### Calculated volume per atom and density for crystals that contain selenium

Here we have 13 crystals that contain selenium, and for each one the volume per atom and density were calculated with PET-OMat-S, using UPET.

```
crystal              volume per atom (Å³)  density (g/cm³)
K5CuSe3 (P-62m)                    36.418              2.5
Mg8Te2Se3S3 (P3m1)                 27.114              3.0
Mg2Zn2SeS3 (Cm)                    22.510              3.3
LiSbSeS (Pm)                       23.276              4.3
VCuSeS (Pmm2)                      20.462              4.6
MgNb2Se6 (P4_2/mnm)                24.963              5.1
MgZnSe2 (Fd-3m)                    20.215              5.1
KNi2Se2 (I4/mmm)                   20.424              5.1
Zn3CdSe4 (Cm)                      25.135              5.2
LiLaW2Se8 (I-4)                    27.843              5.7
CdSnSeS (P3m1)                     24.408              5.8
GaTlSe2 (I222)                     27.607              6.5
SnPb2Te2Se (Imm2)                  32.909              7.3
```

K5CuSe3 comes out with the largest volume per atom in the table, 36.418 Å³, while MgZnSe2 has the smallest, 20.215 Å³. If you try to line up the volumes per atom against the densities, no clear pattern comes out for these crystals. Density comes straight from two numbers: the mean atomic mass divided by the volume per atom. Taking the mass in u and the volume in Å³, we multiply by 1.6605 to get g/cm³. With volumes per atom of 27.114 Å³ and 27.607 Å³, Mg8Te2Se3S3 and GaTlSe2 are practically level, while their densities, 3.0 g/cm³ and 6.5 g/cm³, differ clearly.